**A table of crystals that contain arsenic and their band gap, volume per atom and formation energy**

Below are calculated band gap, volume per atom and formation energy for 10 crystals that contain arsenic. The calculations used PBEsol+D3 and ran in SIESTA 5.4.2. The mean atomic mass is not a calculated result. It follows directly from each formula.

```
crystal     structure  band gap (eV)  volume per atom (Å³)  formation energy (eV/atom)  mean atomic mass (u)
Ga3AlAs4           Cm          0.717                  22.8                       −0.35                  67.0
Ga6Sb2As3P       Pmm2          0.280                  24.1                       −0.24                  76.5
GaAl3As4           Cm          1.115                  22.9                       −0.41                  56.3
Ca2AsI           R-3m          1.429                  28.8                       −1.73                  70.5
Al2BiAs          P3m1          0.000                  27.1                       −0.09                  84.5
Al5InAs6         P31m          1.582                  23.7                       −0.41                  58.3
AlIn6As7          R3m          0.000                  27.4                       −0.24                  88.6
In4SbAsP2         R3m          0.000                  28.1                       −0.12                  89.7
InAs         wurtzite          0.000                  28.2                       −0.21                  94.9
Ga3AsP2            Cc          1.425                  21.0                       −0.38                  57.7
```

- Sort the crystals by mean atomic mass, and the volume per atom mostly climbs along with it.
- Not every crystal fits. AlIn6As7 has a higher mean atomic mass than Ca2AsI, 88.6 u against 70.5 u. Yet its volume per atom is smaller, 27.4 Å³ against 28.8 Å³.
- Group the crystals by whether they contain gallium. The 4 that do have a mean volume per atom of 22.7 Å³. The others have 27.2 Å³.